# Calculated density, band gap and lattice parameter a for crystals of space group F-43m that contain oxygen

For 8 crystals of space group F-43m that contain oxygen, we calculated the density, band gap and lattice parameter a with PW91, running GPAW. Here is what came out. The mean atomic mass is given by the formula of each crystal and is not an output of the calculations.

| crystal | density (g/cm³) | band gap (eV) | a (Å) | mean atomic mass (u) |
|---|---|---|---|---|
| MgZnGa4O8 | 5.43 | 2.64 | 8.470 | 35 |
| ZrSiO4 | 2.14 | 4.93 | 8.283 | 31 |
| HfSiO4 | 3.16 | 4.78 | 8.281 | 45 |
| SnSiO4 | 2.56 | 2.85 | 8.177 | 35 |
| SrZrTiPbO6 | 6.60 | 2.49 | 8.110 | 53 |
| SrCaZrTiO6 | 4.62 | 2.45 | 8.047 | 36 |
| TiSiO4 | 1.84 | 4.02 | 7.963 | 23 |
| SiCO4 | 2.11 | 5.83 | 6.890 | 17 |

The band gap is largest for SiCO4 and smallest for SrCaZrTiO6, with values of 5.83 eV and 2.45 eV. As a rough rule here, the higher the density, the smaller the band gap. ZrSiO4 and TiSiO4 go against this. The density of ZrSiO4 is higher (2.14 g/cm³ versus 1.84 g/cm³), but its band gap, 4.93 eV, is larger than the 4.02 eV of TiSiO4. For the 5 crystals that contain silicon, the band gap comes to 4.48 eV on average, against 2.53 eV for the remaining ones.

The PW91 band gaps should be read as on the small side, since they are usually below measured ones. Calculated with PW91, volumes are usually a little above measured values and densities a little below.